### Formation energy, mean nearest-neighbour distance and band gap for a set of crystals that contain selenium

Given: the formation energy, mean nearest-neighbour distance and band gap of 9 crystals that contain selenium, as calculated with AM05 in VASP 6.6.1.

| crystal | structure | formation energy (eV/atom) | mean nearest-neighbour distance (Å) | band gap (eV) |
|---|---|---|---|---|
| LiGaSeS | I2_12_12_1 | -0.9343 | 2.3606 | 2.623 |
| AlGaIn2Se4 | Pm | -0.4822 | 2.5032 | 1.070 |
| GaInSe2 | Pmn2_1 | -0.4549 | 2.5154 | 0.925 |
| Cd6TeSeS4 | P3m1 | -0.5262 | 2.5650 | 0.000 |
| K2Na3Ag3Se4 | Cm | -0.6988 | 2.7413 | 0.980 |
| Sn2Bi2Se5 | Cm | -0.3757 | 2.8163 | 0.000 |
| InTlSeS | R3m | -0.4731 | 2.8194 | 0.181 |
| Y2Se3 | P-3m1 | -1.7419 | 2.8269 | 1.081 |
| Sn2SeS | P4/mmm | -0.3866 | 2.9318 | 0.000 |

Where the band gap is larger, the formation energy tends to be lower. An exception: GaInSe2 has a larger band gap than Cd6TeSeS4 (0.925 eV against 0.000 eV), and still its formation energy of -0.4549 eV/atom is higher than that of Cd6TeSeS4, -0.5262 eV/atom.

Those that contain gallium, 3 in all, average 1.539 eV in band gap. The remaining crystals average 0.374 eV. AlGaIn2Se4 and Y2Se3 have nearly the same band gap (1.070 eV and 1.081 eV), but their formation energy differs clearly: -0.4822 eV/atom against -1.7419 eV/atom. Some of these crystals exist only on paper, and calculations like these do not show which can be made.